## Table of density of states near the Fermi level, minimum optical phonon frequency and mean nearest-neighbour distance for crystals of space group P4/mmm

The table lists the density of states near the Fermi level, minimum optical phonon frequency and mean nearest-neighbour distance of 9 crystals of space group P4/mmm, as calculated with LDA in the unnamed plane-wave code. The mean atomic masses are obtained from the formulas, not from the calculations.

| crystal | DOS within 0.2 eV of the Fermi level (states/eV per atom) | min. optical phonon at Γ (cm⁻¹) | mean nearest-neighbour distance (Å) | mean atomic mass (u) |
|---|---|---|---|---|
| NiRu | 1.279 | 189.7 | 2.54 | 79.88 |
| Mn4Co3Pt | 1.011 | 87.2 | 2.44 | 73.95 |
| Mg4As2Se | 0.408 | 19.2 | 2.65 | 46.58 |
| ZnGa | 0.372 | 83.5 | 2.52 | 67.55 |
| ReMoO6 | 0.152 | -46.5 | 1.86 | 47.27 |
| TlAg | 0.343 | 81.5 | 3.01 | 156.12 |
| Sr2TiNbO6 | 0.199 | -93.5 | 2.12 | 41.20 |
| Mg4Bi2Se | 0.372 | -69.4 | 2.85 | 84.88 |
| Mg4Sb2Se | 0.378 | -36.3 | 2.79 | 59.96 |

Among these crystals, the minimum optical phonon frequency of NiRu is the highest, at 189.7 cm⁻¹. That of Sr2TiNbO6 is the lowest, at -93.5 cm⁻¹. On the whole, a higher minimum optical phonon frequency goes together with a higher density of states near the Fermi level in this table. The tendency does not hold for every pair. For ZnGa, the minimum optical phonon frequency is higher than for Mg4As2Se (83.5 cm⁻¹ and 19.2 cm⁻¹), but the density of states near the Fermi level is lower (0.372 states/eV per atom and 0.408 states/eV per atom). The mean minimum optical phonon frequency is -28.8 cm⁻¹ for the 3 crystals that contain selenium and 50.3 cm⁻¹ for the others. The table reports phonon frequencies, with imaginary frequencies written as negative values. An imaginary frequency signifies that this form of the structure is not stable.